Values of longitudinal speed of sound, Poisson's ratio and maximum zone-centre phonon frequency without LO shift for crystals of space group P4mm

Here 8 crystals of space group P4mm are listed with longitudinal speed of sound, Poisson's ratio and maximum zone-centre phonon frequency without LO shift. These values were calculated in MACE with MACE-MPA-0.

| crystal | longitudinal speed of sound (km/s) | Poisson's ratio | max. phonon at Γ, no LO shift (cm⁻¹) |
|---|---|---|---|
| Cd2Co3Ni3C2 | 5.454 | 0.32 | 512.1 |
| Ti3CoRuMo | 5.844 | 0.34 | 293.0 |
| AlNiCuAg | 4.614 | 0.34 | 268.2 |
| Ti3Ta2CuRh4 | 5.034 | 0.36 | 267.9 |
| Mn2AlGaIn2 | 3.856 | 0.32 | 256.4 |
| FeNi3Pd2 | 5.388 | 0.32 | 242.9 |
| Mn2Fe3Ni4Pt | 5.017 | 0.29 | 240.3 |
| FeCu3Sb2 | 3.842 | 0.35 | 178.5 |

The table shows a tendency. As the maximum zone-centre phonon frequency without LO shift grows, the longitudinal speed of sound mostly grows as well. One exception is AlNiCuAg. Its maximum zone-centre phonon frequency without LO shift of 268.2 cm⁻¹ exceeds the 242.9 cm⁻¹ of FeNi3Pd2. Its longitudinal speed of sound, 4.614 km/s, is nevertheless lower than the 5.388 km/s of FeNi3Pd2.